We report the electron affinity, ionisation energy and band gap of 13 films that contain arsenic, calculated at the LDA level with CP2K.

```
crystal          crystal structure                    film  electron affinity (eV)  ionisation energy (eV)  band gap (eV)
Al2In2BAs5(010)                 Cm                   6.0 Å                   4.888                   5.142            0.3
BAs(110)               zinc blende                  16.9 Å                   4.914                   5.213            0.3
InAs(110)              zinc blende                   6.5 Å                   4.676                   4.985            0.3
GaTlAsP(11-20)                 R3m                   6.2 Å                   4.798                   5.179            0.4
AlBBiAs(11-20)                 R3m                   7.9 Å                   4.341                   4.876            0.5
AlIn3As4(010)                   Cm                  10.5 Å                   4.283                   5.062            0.8
Al2InSbAs2(100)               Imm2                   8.4 Å                   4.208                   5.047            0.8
AlGaSbAs(11-20)               P3m1                   8.3 Å                   4.100                   5.144            1.0
AlInAs2(11-20)                P3m1                   8.3 Å                   3.918                   5.372            1.5
B3AsN2(100)                   Imm2                   8.6 Å                   4.431                   5.908            1.5
NaYAsBr(11-20)                 R3m                  16.5 Å                   2.851                   4.366            1.5
Hg2AsI(11-20)                  R3m                   4.5 Å                   3.649                   5.774            2.1
NaAsBrF5(001)                    –  8 Å, Br at the surface                   4.675                   7.427            2.8
```

Of the crystals considered, BAs(110) has the largest electron affinity, at 4.914 eV, whereas NaYAsBr(11-20) has the smallest, at 2.851 eV. In broad terms, the electron affinity tends to be smaller where the band gap is larger. Comparing NaAsBrF5(001) with AlGaSbAs(11-20) illustrates a departure from the trend. With a band gap of 2.8 eV against 1.0 eV, NaAsBrF5(001) might be expected to follow the pattern, yet its electron affinity of 4.675 eV is larger than the 4.100 eV found for AlGaSbAs(11-20). The mean electron affinity is 4.643 eV for the 4 crystals that contain boron and 4.129 eV for all others.